## Crystals of three elements: density of states near the Fermi level, degree of spin polarisation near the Fermi level and net spin moment per atom

Calculations with r2SCAN in the unnamed plane-wave code gave the density of states near the Fermi level, degree of spin polarisation near the Fermi level and net spin moment per atom of 13 crystals of three elements. The table shows the results. The geometries come from an earlier relaxation with PBE. The column for mean atomic mass does not come from the calculations. It is taken from the formula.

```
crystal,structure,DOS within 0.2 eV of the Fermi level (states/eV per atom),degree of spin polarisation (%),net moment per atom (μB),mean atomic mass (u)
VCrO3,R3c,0.3,100,0.200,30.19
NiCuF4,Cmmm,0.4,100,0.167,33.04
VInO3,R32,0.1,100,0.400,42.75
CdCu3O4,P3m1,0.7,86,0.371,45.88
Fe8CN,Fm-3m,0.6,53,2.159,47.28
Nb4VN5,C2/m,0.5,21,0.155,49.26
MnFe2Co,Imm2,0.7,40,2.567,56.39
Fe4CoNi,Amm2,0.7,59,2.337,56.83
ScFeGe,P-62m,0.5,18,0.896,57.81
FeCoNi,P3m1,1.0,72,1.791,57.82
Mn5FeSn2,Amm2,0.8,37,2.195,70.99
Co2CuPd,P4mm,0.6,53,0.980,71.96
MnCoRu2,Imm2,0.9,7,1.402,79.00
```

There is an inverse trend between the degree of spin polarisation near the Fermi level and the mean atomic mass. Crystals with a higher degree of spin polarisation near the Fermi level mostly show a lower mean atomic mass. FeCoNi and Nb4VN5 go against this trend. FeCoNi has the higher degree of spin polarisation near the Fermi level of the two, 72 % against 21 %. Yet its mean atomic mass is higher: 57.82 u against 49.26 u. The 3 crystals that contain oxygen have a mean degree of spin polarisation near the Fermi level of 95 %. The others have a mean of 46 %.